# Table of mean nearest-neighbour distance and surface energy for films that contain arsenic

The table lists mean nearest-neighbour distance and surface energy for 14 films that contain arsenic, calculated with PET-MAD-S 1.6 in UPET 0.3.1.

```
crystal             crystal structure    film  mean nearest-neighbour distance (Å)  surface energy (J/m²)
BaZn2As2(101)                  I4/mmm  11.7 Å                               2.6642                  0.646
InAs(110)                 zinc blende   8.5 Å                               2.6205                  0.563
Al3Ga2SbAs4(11-20)                R3m   6.1 Å                               2.4556                  0.758
Ga3As2N(100)                     Imm2   5.7 Å                               2.0961                  0.691
AlGaInAs3(010)                   Imm2   4.2 Å                               2.4362                  0.562
CaAgAs(11-20)                P6_3/mmc   4.4 Å                               2.7202                  0.865
Ga3Sb2As(11-20)                  P3m1   6.3 Å                               2.5399                  0.589
Al2SbAs(100)                    P-4m2   6.4 Å                               2.5293                  0.740
AlBAsN(010)                        Cm   5.3 Å                               1.6361                  0.495
In2SbAs(010)                       Cm   6.7 Å                               2.6776                  0.539
GaAlAs2(11-20)                   P3m1   4.0 Å                               2.3977                  0.596
Ba2AuPtAs2(11-20)               P-6m2   4.4 Å                               2.6681                  0.663
Nb2AsP(010)                      Imm2   8.5 Å                               2.5238                  2.557
BaRu2As2(101)                  I4/mmm  11.9 Å                               2.6083                  1.358
```

Of all entries, CaAgAs(11-20) reaches the largest mean nearest-neighbour distance (2.7202 Å), while AlBAsN(010) has the smallest (1.6361 Å). Sorting by mean nearest-neighbour distance gives no recognizable pattern in surface energy. With mean nearest-neighbour distances of 2.5399 Å and 2.5238 Å, Ga3Sb2As(11-20) and Nb2AsP(010) are almost equal in mean nearest-neighbour distance, while their surface energies of 0.589 J/m² and 2.557 J/m² differ clearly.